For 10 point defects in crystals that contain oxygen, the maximum shift of a host atom and defect formation energy were calculated with MACE-MPA-0 using MACE 0.3.16, and the results are given below.

| crystal | crystal structure | defect | max. shift of a host atom (Å) | defect formation energy (eV) |
|---|---|---|---|---|
| SiO2 | P4_12_12 | H interstitial, cell of 25 atoms | 0.0 | 2.38 |
| ZnCdO2 | P-4m2 | Zn-on-Cd antisite, −2.4% biaxial strain in the (001) plane, cell of 32 atoms | 0.2 | -0.86 |
| Al2O3 | R-3 | H interstitial, cell of 41 atoms | 0.3 | 0.96 |
| MgZnO2 | I-42d | O vacancy, +0.75% biaxial strain in the (001) plane, cell of 31 atoms | 0.3 | 5.26 |
| Ba2TaBiO6 | R-3 | Bi vacancy, cell of 39 atoms | 0.4 | 3.80 |
| ScAlBi2O6 | R3 | O vacancy (next to 1 Al), cell of 29 atoms | 0.4 | 4.55 |
| Sc2O3 | R-3c | Sc interstitial, cell of 41 atoms | 0.5 | 10.05 |
| Ca4Al6O13 | I-43m | Ca vacancy, cell of 45 atoms | 0.6 | 7.29 |
| Y2Si2O7 | C2/m | Y interstitial, cell of 34 atoms | 0.8 | 3.40 |
| La2O3 | P-3m1 | La vacancy, cell of 29 atoms | 1.1 | 11.03 |

At the upper end of the range of defect formation energy lies the La vacancy in La2O3 with 11.03 eV. At the lower end lies the Zn-on-Cd antisite in ZnCdO2 with -0.86 eV. The defect formation energy and the maximum shift of a host atom largely increase together: the larger the maximum shift of a host atom, the higher the defect formation energy in most cases. An exception to this tendency is the Y interstitial in Y2Si2O7: its maximum shift of a host atom is larger than that of the O vacancy in MgZnO2 (0.8 Å against 0.3 Å), yet its defect formation energy is lower (3.40 eV against 5.26 eV).